The table below covers 10 crystals of space group Cm that contain selenium. Its columns give the density and formation energy. None of these values was measured. They come from LDA calculations in VASP.

| crystal | density (g/cm³) | formation energy (eV/atom) |
|---|---|---|
| Mg2HgSeS2 | 4.542 | -1.012 |
| Al4Cd2Se3S5 | 4.332 | -0.974 |
| Al4Cd2Se5S3 | 4.697 | -0.894 |
| Zn4TeSe3 | 5.646 | -0.569 |
| Be2TeSe | 4.916 | -0.561 |
| Cd4TeSe3 | 5.884 | -0.478 |
| Bi5SbTe5Se4 | 7.799 | -0.249 |
| Bi2Sb2Te2Se3S | 7.120 | -0.238 |
| Hg4TeSe3 | 8.215 | -0.162 |
| SbAs5Te5Se4 | 6.274 | -0.048 |

Compare the formation energy with the density. On the whole, a higher formation energy comes with a higher density. SbAs5Te5Se4 and Bi5SbTe5Se4 break the pattern. SbAs5Te5Se4 has the higher formation energy, at -0.048 eV/atom against -0.249 eV/atom. Its density, 6.274 g/cm³, is lower than the 7.799 g/cm³ of Bi5SbTe5Se4. Among the crystals that contain tellurium, 7 in all, the mean density is 6.551 g/cm³. Among the others it is 4.524 g/cm³.